The table below lists the elastic constant C13, mean nearest-neighbour distance and elastic constant C33 of 11 crystals of space group P-4m2 that contain nitrogen, all calculated with PET-OMat-S in UPET 0.3.1.

```
crystal     C13 (GPa)  mean nearest-neighbour distance (Å)  C33 (GPa)
CrFeN2         174.36                                 1.86     230.54
ScAl5N6        134.33                                 1.93     271.43
GaAlN2         133.41                                 1.92     270.94
ScGa5N6        118.70                                 1.99     240.67
ScIn5N6        101.02                                 2.17     162.78
LiAgPbN2        40.43                                 2.28      92.79
In6Sb5N         33.56                                 2.73      55.38
Li12MoTeN8      31.56                                 2.00     149.62
CsVCuN2         25.50                                 2.22     107.82
KLiMoN2         23.57                                 2.16      83.97
KLiZrN2         21.37                                 2.26      74.07
```

Of all the crystals listed, In6Sb5N has the largest mean nearest-neighbour distance (2.73 Å) and CrFeN2 the smallest (1.86 Å). If we compare the mean nearest-neighbour distance with the elastic constant C33, the one generally rises as the other falls, though not in every case. ScAl5N6 does not fit this tendency: its mean nearest-neighbour distance is larger than that of CrFeN2 (1.93 Å against 1.86 Å), yet its elastic constant C33 is higher (271.43 GPa against 230.54 GPa). With mean nearest-neighbour distances of 1.99 Å and 2.00 Å, ScGa5N6 and Li12MoTeN8 are nearly level, whereas their elastic constants C33 of 240.67 GPa and 149.62 GPa are not. The series ScAl5N6 1.93 Å, ScGa5N6 1.99 Å, ScIn5N6 2.17 Å replaces one element by the next one down its group, and the mean nearest-neighbour distance grows at every step.